Computed mean nearest-neighbour distance, density of states near the Fermi level and formation energy of crystals that contain germanium

Listed below are 8 crystals that contain germanium with their mean nearest-neighbour distance, density of states near the Fermi level and formation energy, all calculated with PBE in VASP.

\begin{tabular}{lrrr}
\hline
crystal & mean nearest-neighbour distance (Å) & DOS within 0.2 eV of the Fermi level (states/eV per atom) & formation energy (eV/atom) \\
\hline
GaGe (NiAs type) & 2.74 & 0.5 & 0.1680 \\
AuHg2PtGe2 (R-3m) & 2.73 & 0.4 & -0.0360 \\
PdGe (P2\_13) & 2.66 & 0.3 & -0.3475 \\
Ti3CoPd2Ge3 (Amm2) & 2.50 & 0.8 & -0.6406 \\
V2GeSn (R3m) & 2.42 & 0.9 & 0.4517 \\
Co3PdGe4 (Pm) & 2.38 & 0.5 & -0.2598 \\
SrGeCO (P3m1) & 2.13 & 1.0 & 0.1091 \\
Al3GeB5 (Amm2) & 1.98 & 0.2 & 0.2624 \\
\hline
\end{tabular}

Values of density of states near the Fermi level range from 0.2 states/eV per atom for Al3GeB5 up to 1.0 states/eV per atom for SrGeCO. Here, mean nearest-neighbour distance and density of states near the Fermi level show no consistent connection.